Listed here are 17 point defects in crystals that contain nitrogen together with their gap between filled and empty levels and maximum atomic spin moment, as calculated in VASP at the r2SCAN level. Structural relaxation was carried out separately, with LDA, before these values were calculated.

```
crystal    crystal structure                                                                 defect  gap between filled and empty levels (eV)  max. spin moment of an atom (μB)
Ga2InN3                 P3m1                                             Fe-doped, cell of 24 atoms                                     0.677                             3.872
Sc2AlInN4               P2/m    Mn-doped, −0.5% biaxial strain in the (001) plane, cell of 32 atoms                                     0.209                             2.039
Ge3N4                  Fd-3m                                              V-doped, cell of 28 atoms                                     0.104                             0.982
SiGeSnN4              P2_1/m                                           Ge vacancy, cell of 27 atoms                                     0.000                             0.701
Al7GaN8                   Cm                             Al vacancy (site 6 of 7), cell of 31 atoms                                     0.475                             0.505
GaAl3N4                 P3m1                             Al vacancy (site 1 of 3), cell of 31 atoms                                     0.451                             0.505
GaAlN2                  P3m1                                           Ga vacancy, cell of 35 atoms                                     0.366                             0.461
NaCNO                    R3m                                             Hg-doped, cell of 32 atoms                                     0.392                             0.418
Mg2SiSnN4                I-4                                       N interstitial, cell of 33 atoms                                     1.431                             0.417
Si3N4                   P31c                                              C-doped, cell of 28 atoms                                     1.731                             0.389
Si2GeN4               P2_1/m                                              O-doped, cell of 28 atoms                                     0.942                             0.364
Si3Ge3N8                 P-6                                       N interstitial, cell of 29 atoms                                     1.396                             0.364
ScAlN2                   R3m                                             Si-doped, cell of 28 atoms                                     0.904                             0.219
SiGeN2O                   Cc                                                                 25% Al                                     0.000                             0.201
AlBN2                  P-4m2  Al vacancy, −1.2% biaxial strain in the (001) plane, cell of 63 atoms                                     0.000                             0.190
Si5GeN8                  I-4                                             Bi-doped, cell of 28 atoms                                     0.225                             0.154
Sc3AlInN5                R3m                                             Hg-doped, cell of 40 atoms                                     0.000                             0.121
```

No clear trend links the gap between filled and empty levels to the maximum atomic spin moment among these crystals. With nearly identical maximum atomic spin moment (0.418 μB for Hg-doped NaCNO, 0.417 μB for the N interstitial in Mg2SiSnN4), the two crystals still show a clear difference in gap between filled and empty levels: 0.392 eV and 1.431 eV respectively.